Results for crystals that contain aluminium, density and volume per atom

With PBE in the unnamed code, the density and volume per atom were calculated for 11 crystals that contain aluminium. The results are listed in the table. The mean atomic mass was not calculated here. It is given by the chemical formula alone.

| crystal | mean atomic mass (u) | density (g/cm³) | volume per atom (Å³) |
|---|---|---|---|
| Al4Pt3Ir (R3) | 110.67 | 12.474 | 14.7 |
| TiTaAlC (P-6m2) | 66.95 | 7.811 | 14.2 |
| TaNbAl4 (P2) | 63.63 | 6.260 | 16.9 |
| Al2SbP (Cm) | 51.67 | 3.423 | 25.1 |
| InAlN2 (Cm) | 42.45 | 5.398 | 13.1 |
| Al2GaP3 (Cmc2_1) | 36.10 | 2.870 | 20.9 |
| AlGaO3 (Cm) | 28.94 | 4.664 | 10.3 |
| ScAlN2 (Pmn2_1) | 24.99 | 3.397 | 12.2 |
| ScAlN2 (P3m1) | 24.99 | 3.310 | 12.5 |
| TiAlO3 (R-3) | 24.57 | 4.184 | 9.8 |
| Al2NiB6 (R-3m) | 19.72 | 3.920 | 8.4 |

The mean atomic mass and the volume per atom tend to rise together. A higher mean atomic mass is mostly found with a larger volume per atom. Al4Pt3Ir is an exception. Its mean atomic mass is higher than that of Al2SbP (110.67 u against 51.67 u). Yet its volume per atom, 14.7 Å³, is smaller than that of Al2SbP, 25.1 Å³. Of all entries, the volume per atom of Al2SbP is largest (25.1 Å³). That of Al2NiB6 is smallest (8.4 Å³).